For 11 zinc vacancies, the maximum atomic spin moment and maximum gap near the Fermi level were computed at the PBEsol level with VASP. The results are collected in the table.

| crystal | crystal structure | defect | max. spin moment of an atom (μB) | max. gap near the Fermi level (eV) |
|---|---|---|---|---|
| Mg3Zn2O5 | C2/m | Zn vacancy, cell of 29 atoms | 0.20 | 2.900 |
| ScZnGaO4 | R3m | Zn vacancy, cell of 27 atoms | 0.40 | 2.534 |
| Sc3Zn2InO8 | Cm | Zn vacancy (site 1 of 2), cell of 27 atoms | 0.45 | 2.429 |
| ZnBeSe2 | R3m | Zn vacancy, cell of 27 atoms | 0.01 | 2.206 |
| MgZn2O3 | P-3m1 | Zn vacancy, cell of 23 atoms | 0.24 | 2.110 |
| ScZnInO4 | R3m | Zn vacancy, cell of 27 atoms | 0.42 | 1.936 |
| Zn3SiGe2N6 | C2/m | Zn vacancy (site 2 of 2), cell of 35 atoms | 0.00 | 1.530 |
| Zn2Sn3O8 | P6_3mc | Zn vacancy (4-fold site), cell of 25 atoms | 0.36 | 1.487 |
| MgZn2CdO4 | Cm | Zn vacancy (site 1 of 2), cell of 31 atoms | 0.27 | 0.859 |
| ZnCdSnO4 | Pmma | Zn vacancy, cell of 27 atoms | 0.42 | 0.729 |
| ZnAg2O4 | I4_1/amd | Zn vacancy, cell of 27 atoms | 0.26 | 0.358 |

Of all entries, the maximum atomic spin moment is largest for the Zn vacancy in Sc3Zn2InO8 (0.45 μB) and smallest for the Zn vacancy in Zn3SiGe2N6 (0.00 μB). No clear relation between the maximum atomic spin moment and the maximum gap near the Fermi level is apparent in this table. The 3 crystals that contain scandium have a mean maximum atomic spin moment of 0.42 μB, the others one of 0.22 μB.